# Crystals of two elements and their calculated band gaps

The table summarizes the band gaps computed for 8 crystals of two elements, using the HSEsol method as implemented in VASP. The geometries used here were obtained from an earlier relaxation with PBEsol. The mean atomic mass column is determined by the formula of each crystal, not by the calculations.

```
crystal  structure  band gap (eV)  mean atomic mass (u)
NiS      rock salt            0.0                    45
MnTe     NiAs type            0.0                    91
HgSe      wurtzite            0.0                   140
Si3Sn         P3m1            0.4                    51
Si9Sn        I-4m2            0.8                    37
Si5Ge3        Amm2            0.8                    45
PtS       P4_2/mmc            1.6                   114
TlCl     rock salt            2.8                   120
```

A clear connection between mean atomic mass and band gap cannot be established from these data.